Aluminium vacancies and their outward shift of the neighbours, defect formation energy and maximum shift of a host atom

This table covers 16 aluminium vacancies. For each, it gives the outward shift of the neighbours, defect formation energy and maximum shift of a host atom. We calculated them with PBEsol in VASP.

| crystal | crystal structure | defect | mean outward shift of neighbours (Å) | defect formation energy (eV) | max. shift of a host atom (Å) |
|---|---|---|---|---|---|
| ScAl3O6 | R3 | Al vacancy (site 3 of 3), cell of 39 atoms | 0.187 | 11.94 | 0.40 |
| Al2AsP | R3m | Al vacancy (next to 3 As and 1 P), cell of 27 atoms | −0.238 | 4.19 | 0.32 |
| Al4Ga3InN8 | Pm | Al vacancy (site 1 of 4), cell of 31 atoms | 0.237 | 9.01 | 0.31 |
| Al3In2P5 | Imm2 | Al vacancy (site 1 of 2), cell of 29 atoms | −0.187 | 5.02 | 0.30 |
| Al6CoRu3 | P3m1 | Al vacancy (site 2 of 6), cell of 29 atoms | −0.047 | 3.47 | 0.21 |
| Hf2Al3Cu | Cm | Al vacancy (next to 2 Al and 1 Cu), cell of 35 atoms | −0.174 | 2.45 | 0.20 |
| GaAlN2 | C222 | Al vacancy, −1.5% biaxial strain in the (110) plane, cell of 31 atoms | 0.198 | 9.42 | 0.20 |
| Al4GaP5 | Imm2 | Al vacancy (site 1 of 2), cell of 29 atoms | −0.147 | 5.10 | 0.18 |
| AlGa3P4 | Pmm2 | Al vacancy, cell of 31 atoms | −0.148 | 4.82 | 0.16 |
| GaAlP2 | P-4m2 | Al vacancy, cell of 31 atoms | −0.134 | 4.97 | 0.13 |
| GaAl3N4 | Pm-3m | Al vacancy, cell of 31 atoms | 0.116 | 7.47 | 0.12 |
| BaAl9Fe2 | P6/mmm | Al vacancy (10-fold site), cell of 23 atoms | 0.004 | 2.18 | 0.08 |
| Nb2AlC | P6_3/mmc | Al vacancy, cell of 31 atoms | −0.013 | 3.41 | 0.07 |
| Al5Rh4Ir | P4/m | Al vacancy (next to 8 Rh), cell of 29 atoms | −0.002 | 2.51 | 0.06 |
| ScAl3 | Cu3Au type | Al vacancy, cell of 31 atoms | −0.021 | 0.97 | 0.04 |
| AlNi3 | Cu3Au type | Al vacancy, cell of 31 atoms | −0.039 | 2.13 | 0.04 |

The defect formation energy is highest for the Al vacancy in ScAl3O6, at 11.94 eV. It is lowest for the Al vacancy in ScAl3, at 0.97 eV. The maximum shift of a host atom tends to follow the defect formation energy. When the defect formation energy is higher, the maximum shift of a host atom is mostly larger. An exception is the Al vacancy in GaAl3N4. Its defect formation energy of 7.47 eV is higher than the 3.47 eV of the Al vacancy in Al6CoRu3. Its maximum shift of a host atom of 0.12 Å is smaller than the 0.21 Å of the Al vacancy in Al6CoRu3. Only neutral defects are considered. The energies are for atoms exchanged with the pure elements.